Calculations with PBE, performed in Quantum ESPRESSO 7.5, provide the surface energy and mean nearest-neighbour distance of the 13 films that contain palladium tabulated below.

| crystal | crystal structure | film | surface energy (J/m²) | mean nearest-neighbour distance (Å) |
|---|---|---|---|---|
| BePdF6(11-20) | R-3 | 7.2 Å | 0.351 | 1.726 |
| NiPdTeSe(11-20) | P3m1 | 5.9 Å | 0.437 | 2.466 |
| Pd2PbAs2(100) | P4/nmm | 8.8 Å | 0.507 | 2.628 |
| LiMgHgPd(110) | F-43m | 4.6 Å | 0.746 | 2.727 |
| LaPd2Sb2(100) | P4/nmm | 7.0 Å | 0.769 | 2.782 |
| Ag3Pd(100) | Pnnm | 10.0 Å | 0.902 | 2.836 |
| AlPd(110) | CsCl type | 10.9 Å | 1.173 | 2.609 |
| LiCuPd2(110) | Heusler | 4.2 Å | 1.180 | 2.586 |
| CoPdAs(010) | Pnma | 3.7 Å | 1.317 | 2.380 |
| Cu3Pd(111) | Cu3Au type | 6.4 Å | 1.318 | 2.591 |
| NiPdSi2(100) | Pmn2_1 | 3.4 Å | 1.381 | 2.237 |
| PdPt3(111) | Cu3Au type | 6.9 Å | 1.546 | 2.781 |
| NbPd3(100) | I4/mmm | 7.9 Å | 2.039 | 2.675 |

Of all crystals listed, Ag3Pd(100) shows the largest mean nearest-neighbour distance (2.836 Å). At the other end of the range stands BePdF6(11-20), with 1.726 Å. No clear relation between surface energy and mean nearest-neighbour distance can be seen in this table.